Listed below are 15 crystals of space group R3m with their formation energy and mean nearest-neighbour distance. All values were computed with PBEsol using GPAW.

| crystal | formation energy (eV/atom) | mean nearest-neighbour distance (Å) |
|---|---|---|
| Si4GeSn3C8 | 0.330 | 1.9377 |
| VTlC2 | 0.987 | 1.9612 |
| SiPbC2 | 0.814 | 1.9704 |
| ZnSnN2 | 0.042 | 2.0348 |
| InAgO3 | -0.722 | 2.0509 |
| Nb2GaC | -0.629 | 2.3251 |
| AlCuSe2 | -0.517 | 2.3681 |
| Mg2SeS | -1.309 | 2.4783 |
| AlCdAsSe | -0.493 | 2.4812 |
| MnZnTe2 | -0.115 | 2.6448 |
| Ca4SiGe7 | -0.496 | 2.6926 |
| LiInTe2 | -0.514 | 2.7024 |
| SrSnS3 | -0.822 | 2.7333 |
| K2SI3Br3 | -0.873 | 2.8247 |
| K2TeI3Br3 | -1.050 | 2.9954 |

A higher formation energy mostly goes with a smaller mean nearest-neighbour distance in these crystals. An exception is MnZnTe2: its formation energy is higher than that of InAgO3 (-0.115 eV/atom against -0.722 eV/atom), yet its mean nearest-neighbour distance is larger (2.6448 Å against 2.0509 Å). Comparison of LiInTe2 with Mg2SeS gives a further exception. For formation energy, LiInTe2 gives -0.514 eV/atom and Mg2SeS gives -1.309 eV/atom, so LiInTe2 has the higher formation energy. For mean nearest-neighbour distance, LiInTe2 gives 2.7024 Å and Mg2SeS gives 2.4783 Å, so the mean nearest-neighbour distance of LiInTe2 is larger. Of the crystals listed, VTlC2 has the highest formation energy (0.987 eV/atom) and Mg2SeS the lowest (-1.309 eV/atom).